Crystals that contain boron: net spin moment per atom and density of states near the Fermi level

This brief covers 14 crystals that contain boron. Their net spin moment per atom and density of states near the Fermi level, as listed in the table, were calculated with LDA in VASP 6.6.1.

| crystal | structure | net moment per atom (μB) | DOS within 0.2 eV of the Fermi level (states/eV per atom) |
|---|---|---|---|
| FePtB2 | Amm2 | 0.00 | 0.5 |
| FeCoB2 | Amm2 | 0.00 | 0.7 |
| FeCuBC | Amm2 | 0.00 | 0.6 |
| MnNi3B2C2 | P-6m2 | 0.04 | 0.6 |
| FeNiB2 | Amm2 | 0.11 | 0.5 |
| Fe2MoB4 | Immm | 0.17 | 0.6 |
| FePdB2 | Amm2 | 0.22 | 0.6 |
| MnFe2NiB4 | Pm | 0.35 | 0.6 |
| Co2B | I4/mcm | 0.47 | 1.1 |
| FeB | Pnma | 0.52 | 0.8 |
| MnFe2CoB2 | Fmm2 | 0.65 | 1.0 |
| Fe3NiB2 | Fmm2 | 0.69 | 1.0 |
| Fe2B | I4/mcm | 0.72 | 1.1 |
| Fe3CoB2 | Fmm2 | 0.82 | 0.8 |

Density of states near the Fermi level and net spin moment per atom broadly go together in this set, with a higher density of states near the Fermi level usually matched by a larger net spin moment per atom. The tendency does not hold for Co2B and Fe3CoB2. Although Co2B has a higher density of states near the Fermi level (1.1 states/eV per atom, against 0.8 states/eV per atom for Fe3CoB2), its net spin moment per atom of 0.47 μB is smaller than the 0.82 μB of Fe3CoB2. The comparison of FeCoB2 with FeNiB2 yields a further exception. Of the two, FeCoB2 has the higher density of states near the Fermi level, 0.7 states/eV per atom as opposed to 0.5 states/eV per atom. Its net spin moment per atom, however, is smaller: 0.00 μB for FeCoB2 against 0.11 μB for FeNiB2. For FeNiB2 0.11 μB, FePdB2 0.22 μB, FePtB2 0.00 μB, the net spin moment per atom shows no steady trend as the varying element descends its group. Calculations of this kind do not establish whether all of these crystals can be made, and some of them exist only on paper.